# Computed formation energy, Fermi velocity and density for a set of crystals of space group Fm-3m

Calculations with PBEsol, carried out in the unnamed plane-wave code, gave the formation energy, Fermi velocity and density of 6 crystals of space group Fm-3m shown in the table.

| crystal | formation energy (eV/atom) | mean Fermi velocity (×10⁵ m/s) | density (g/cm³) |
|---|---|---|---|
| Cu3Sn | 0.045 | 12.42 | 9.26 |
| TaNb3 | -0.002 | 5.34 | 10.87 |
| Ag3Au | -0.005 | 12.82 | 12.83 |
| AlCu3 | -0.180 | 11.81 | 7.53 |
| Li3Au | -0.370 | 7.25 | 6.02 |
| AlAg3 | -0.070 | 13.37 | 8.94 |

With 12.83 g/cm³, Ag3Au showed the highest density of all entries. At the other end, the density of Li3Au was 6.02 g/cm³. A tendency was seen for the density to be higher in crystals with a higher formation energy. An exception was Cu3Sn, whose formation energy of 0.045 eV/atom exceeded the -0.005 eV/atom of Ag3Au, while its density of 9.26 g/cm³ was lower than the 12.83 g/cm³ of Ag3Au.